For 7 crystals of four elements I calculated the net spin moment per atom and density of states near the Fermi level with PW91, running the calculations in FLEUR. The results are in the table that follows. All structures come from an earlier relaxation with PBE.

| crystal | net moment per atom (μB) | DOS within 0.2 eV of the Fermi level (states/eV per atom) |
|---|---|---|
| MnFeNiPd (Pmmm) | 1.85 | 1.05 |
| NiAgAuPd (Cm) | 0.12 | 0.99 |
| AlCoNiPt (P4mm) | 0.34 | 1.04 |
| Fe4CoNi2Pt (P4/mmm) | 1.84 | 1.09 |
| Cd2Co6CN (P4/mmm) | 0.58 | 1.03 |
| Fe4CoNi2Pd (P4/mmm) | 1.83 | 1.16 |
| FeCoMo4B4 (P4/m) | 0.20 | 0.55 |

The largest net spin moment per atom in the table belongs to MnFeNiPd, at 1.85 μB, and the smallest to NiAgAuPd, at 0.12 μB. Crystals with a higher density of states near the Fermi level mostly have a larger net spin moment per atom as well. The tendency does not hold for Fe4CoNi2Pd and MnFeNiPd. The density of states near the Fermi level of Fe4CoNi2Pd is 1.16 states/eV per atom and that of MnFeNiPd is 1.05 states/eV per atom, but the net spin moment per atom of Fe4CoNi2Pd, 1.83 μB, is smaller than the 1.85 μB of MnFeNiPd. The mean net spin moment per atom is 1.43 μB for the 4 crystals that contain iron and 0.35 μB for all other crystals here. MnFeNiPd and Cd2Co6CN have nearly the same density of states near the Fermi level, 1.05 states/eV per atom and 1.03 states/eV per atom, but clearly different net spin moments per atom: 1.85 μB and 0.58 μB.